Here we look at 9 crystals of 5 elements. Their effective electron mass and mean nearest-neighbour distance were calculated with r2SCAN, using VASP 6.6.1, and are collected in the table. Unlike the other columns, the mean atomic mass comes straight from the formula and not from the calculations.

```
crystal	structure	mean atomic mass (u)	electron mass (mₑ)	mean nearest-neighbour distance (Å)
Zn3CdHg2Se3S3	Cm	86.9	0.08	2.45
Al2In2SbAsP2	Pm	67.8	0.13	2.48
RbZn2BCl2O3	R32	38.4	0.49	1.91
Al7Ga2InSb6As4	Pm	73.7	0.10	2.57
ScAl2Ga2InN6	Cm	36.4	0.25	1.94
Cs3KP2O6F2	Pmn2_1	45.3	0.46	1.94
AlInCdTe2S2	C2	81.9	0.21	2.45
MgAlInTe2S2	C2	69.3	0.28	2.43
Al2Ga5InSb2P6	Fmm2	59.2	0.16	2.43
```

The largest effective electron mass in the table is that of RbZn2BCl2O3, at 0.49 mₑ. At the other end stands Zn3CdHg2Se3S3, with 0.08 mₑ. On the whole, the mean nearest-neighbour distance decreases as the effective electron mass increases. Check Al2In2SbAsP2 and Zn3CdHg2Se3S3 for yourself. Al2In2SbAsP2 has the larger effective electron mass (0.13 mₑ, against 0.08 mₑ for Zn3CdHg2Se3S3), yet its mean nearest-neighbour distance (2.48 Å) is larger than that of Zn3CdHg2Se3S3 (2.45 Å). Averaged over the 3 crystals that contain antimony, the effective electron mass is 0.13 mₑ, against 0.29 mₑ for the remaining crystals.